Zinc-doped crystals: maximum gap near the Fermi level and substitution energy

Each row of the table is one of 10 zinc-doped crystals. The columns give the maximum gap near the Fermi level and substitution energy. All entries were obtained with r2SCAN in GPAW.

| crystal | crystal structure | defect | max. gap near the Fermi level (eV) | substitution energy (eV) |
|---|---|---|---|---|
| GaAlAs2 | P3m1 | Zn-doped, cell of 36 atoms | 1.189 | 1.30 |
| TaAlO4 | Cmmm | Zn-doped, cell of 24 atoms | 2.627 | 5.94 |
| K2NaAlF6 | Fm-3m | Zn-doped, cell of 40 atoms | 5.582 | 4.72 |
| AlGaAg2Se4 | I-4 | Zn-doped, cell of 32 atoms | 1.224 | 1.57 |
| Al3BAs2P2 | P3m1 | Zn-doped, cell of 32 atoms | 0.638 | -0.94 |
| AlInCu2O4 | R-3m | Zn-doped, cell of 32 atoms | 0.989 | 4.09 |
| CdAs2 | I4_122 | Zn-doped, cell of 24 atoms | 0.606 | 0.07 |
| CdGeP2 | I-42d | Zn-doped, cell of 32 atoms | 1.220 | 1.14 |
| In2AsP | P3m1 | Zn-doped, cell of 36 atoms | 0.596 | 0.76 |
| Cu2O | Pn-3m | Zn-doped, cell of 24 atoms | 0.475 | 0.31 |

Zn-doped TaAlO4 has the highest substitution energy of the table, 5.94 eV. Zn-doped Al3BAs2P2 has the lowest, -0.94 eV. In most pairs of crystals, the one with the larger maximum gap near the Fermi level also has the higher substitution energy. Zn-doped Al3BAs2P2 and Zn-doped In2AsP go against this tendency. Zn-doped Al3BAs2P2 has the larger maximum gap near the Fermi level, 0.638 eV against 0.596 eV. Yet its substitution energy is lower, -0.94 eV against 0.76 eV. The tendency also fails for Zn-doped CdGeP2 relative to Zn-doped AlInCu2O4. Here Zn-doped CdGeP2 is the crystal with the larger maximum gap near the Fermi level, 1.220 eV as opposed to 0.989 eV. Its substitution energy, however, is lower than that of Zn-doped AlInCu2O4, with 1.14 eV as opposed to 4.09 eV. Taken together, the 4 crystals that contain arsenic average 0.30 eV in substitution energy. The remaining crystals average 2.96 eV.